Table of mean nearest-neighbour distance, density and band gap: crystals that contain arsenic

This table holds calculated mean nearest-neighbour distance, density and band gap for 13 crystals that contain arsenic. The method was r2SCAN, and the program was VASP.

```
crystal	structure	mean nearest-neighbour distance (Å)	density (g/cm³)	band gap (eV)
Ga3AsN4	P3m1	1.96	5.63	0.1
B8SbAsP6	Amm2	1.98	3.87	1.2
In2BAsP2	Imm2	2.20	4.95	0.6
ZnSiAsP	P-4	2.32	4.11	1.5
Al5As2P3	R3m	2.39	2.93	1.6
Cd3BiAs2N	P-6m2	2.47	6.36	0.0
AlGa4Sb2As3	Cm	2.50	5.12	0.7
Ga3Sb2As	P3m1	2.55	5.44	0.0
In3AsP2	P3m1	2.57	5.00	0.6
Mg2Ge2Sb3As	C2	2.57	4.45	0.7
In5As4P	I-4m2	2.62	5.38	0.3
Mg6Sb3As	Cm	2.77	3.90	0.7
Ca3Ag3AsP2	P3	2.78	5.24	0.0
```

A larger band gap tends to go with a lower density, with some exceptions. The tendency fails for Ga3AsN4 and Ca3Ag3AsP2: band gap 0.1 eV against 0.0 eV, density 5.63 g/cm³ against 5.24 g/cm³. The crystal with the larger band gap, Ga3AsN4, has the higher density. Density ranges from 2.93 g/cm³ for Al5As2P3 to 6.36 g/cm³ for Cd3BiAs2N.